### Formation energy and density of crystals of space group P-6m2 that contain germanium

Here 15 crystals of space group P-6m2 that contain germanium are set side by side by their formation energy and density. Every value was computed with PBEsol using VASP.

```
crystal	formation energy (eV/atom)	density (g/cm³)
Pd4PtGe	-0.210	12.96
HfPd4Ge	-0.546	12.03
NiPd2PtGe2	-0.376	12.00
CoNiPd2Ge2	-0.342	10.21
Pd3Ge2	-0.335	9.56
Hg3Ge3B2C2	0.999	8.86
Mn2CoNiGe2	-0.248	8.70
TaNi6Si3Ge3	-0.433	8.69
La2CdPtGe2	-0.837	8.56
TiCo6Si3Ge3	-0.541	7.55
Fe2GeP	-0.305	7.27
Ni2GeP	-0.419	7.16
Cd3Ge3B2C2	0.887	6.52
Zn3Ge3B2C2	0.666	5.98
HfGeO4	-2.499	3.47
```

Knowing the formation energy of a crystal here says little about its density, as the two do not follow each other in any clear way. HfGeO4 has the lowest formation energy in the table (-2.499 eV/atom), and Hg3Ge3B2C2 the highest (0.999 eV/atom). Among the 3 entries that contain boron, the mean formation energy is 0.851 eV/atom, while for the others it is -0.591 eV/atom. The series Zn3Ge3B2C2 0.666 eV/atom, Cd3Ge3B2C2 0.887 eV/atom, Hg3Ge3B2C2 0.999 eV/atom shows how the formation energy increases step by step as one element is swapped for its heavier group neighbours.